The table lists the volume per atom, density and density of states near the Fermi level of 10 crystals of space group Pm-3m that contain boron, calculated with LDA in GPAW. A note on the mass column. No calculation is needed for it. It comes from the chemical formula alone.

| crystal | volume per atom (Å³) | mean atomic mass (u) | density (g/cm³) | DOS within 0.2 eV of the Fermi level (states/eV per atom) |
|---|---|---|---|---|
| LuB6 | 9.27 | 34.26 | 6.1 | 0.1 |
| YB6 | 9.41 | 21.97 | 3.9 | 0.1 |
| LaB6 | 9.83 | 29.11 | 4.9 | 0.1 |
| Hf4BC3 | 12.30 | 95.10 | 12.8 | 0.3 |
| LaCo3B | 12.30 | 65.30 | 8.8 | 0.7 |
| ScRh3B | 13.23 | 72.90 | 9.2 | 0.6 |
| LuRh3B | 13.73 | 98.90 | 12.0 | 0.6 |
| Ti3AlB | 14.76 | 36.28 | 4.1 | 0.6 |
| Sc3TlB | 19.14 | 70.01 | 6.1 | 1.0 |
| LaLu3B | 23.67 | 134.93 | 9.5 | 1.2 |

In this set, LaLu3B has the largest volume per atom: 23.67 Å³. LuB6 lies at the other end, with 9.27 Å³. A rough rule holds in this set. A higher density of states near the Fermi level tends to come with a larger volume per atom. Treat it as a tendency only. The trend does not hold for every pair. Compare LaCo3B with LuRh3B. The density of states near the Fermi level of LaCo3B is 0.7 states/eV per atom, that of LuRh3B is 0.6 states/eV per atom. But the volume per atom of LaCo3B is smaller, at 12.30 Å³ against 13.73 Å³.